Calculated values of basal-plane Drude plasma energy, formation energy and basal-plane phonon-limited resistivity at 300 K across crystals of space group P4/mmm that contain carbon

For 9 crystals of space group P4/mmm that contain carbon, we calculated the basal-plane Drude plasma energy, formation energy and basal-plane phonon-limited resistivity at 300 K with r2SCAN, using the unnamed plane-wave code, and the results are collected in the table below.

```json
[
  {"crystal": "TiTaC2", "basal-plane Drude plasma energy (eV)": 6.42, "formation energy (eV/atom)": -0.961, "basal-plane phonon-limited resistivity at 300 K (μΩ cm)": 16},
  {"crystal": "ZrTaC2", "basal-plane Drude plasma energy (eV)": 6.34, "formation energy (eV/atom)": -0.906, "basal-plane phonon-limited resistivity at 300 K (μΩ cm)": 23},
  {"crystal": "ZrHfCN", "basal-plane Drude plasma energy (eV)": 6.22, "formation energy (eV/atom)": -1.557, "basal-plane phonon-limited resistivity at 300 K (μΩ cm)": 14},
  {"crystal": "Zr2CN", "basal-plane Drude plasma energy (eV)": 6.04, "formation energy (eV/atom)": -1.558, "basal-plane phonon-limited resistivity at 300 K (μΩ cm)": 15},
  {"crystal": "TiNbC2", "basal-plane Drude plasma energy (eV)": 6.00, "formation energy (eV/atom)": -0.900, "basal-plane phonon-limited resistivity at 300 K (μΩ cm)": 19},
  {"crystal": "HfNbC2", "basal-plane Drude plasma energy (eV)": 5.95, "formation energy (eV/atom)": -0.920, "basal-plane phonon-limited resistivity at 300 K (μΩ cm)": 28},
  {"crystal": "HfTiC2", "basal-plane Drude plasma energy (eV)": 3.55, "formation energy (eV/atom)": -1.027, "basal-plane phonon-limited resistivity at 300 K (μΩ cm)": 19},
  {"crystal": "ZrTiC2", "basal-plane Drude plasma energy (eV)": 3.28, "formation energy (eV/atom)": -0.953, "basal-plane phonon-limited resistivity at 300 K (μΩ cm)": 26},
  {"crystal": "ZrHfC2", "basal-plane Drude plasma energy (eV)": 3.25, "formation energy (eV/atom)": -1.100, "basal-plane phonon-limited resistivity at 300 K (μΩ cm)": 17}
]
```

The highest formation energy in the table belongs to TiNbC2 (−0.900 eV/atom), and the lowest belongs to Zr2CN (−1.558 eV/atom). The basal-plane phonon-limited resistivity at 300 K and the formation energy largely move together, so a higher basal-plane phonon-limited resistivity at 300 K mostly comes with a higher formation energy. The trend does not hold for ZrTiC2 and TiNbC2. Although the basal-plane phonon-limited resistivity at 300 K of ZrTiC2, 26 μΩ cm, is higher than that of TiNbC2, 19 μΩ cm, its formation energy is lower, at −0.953 eV/atom against −0.900 eV/atom.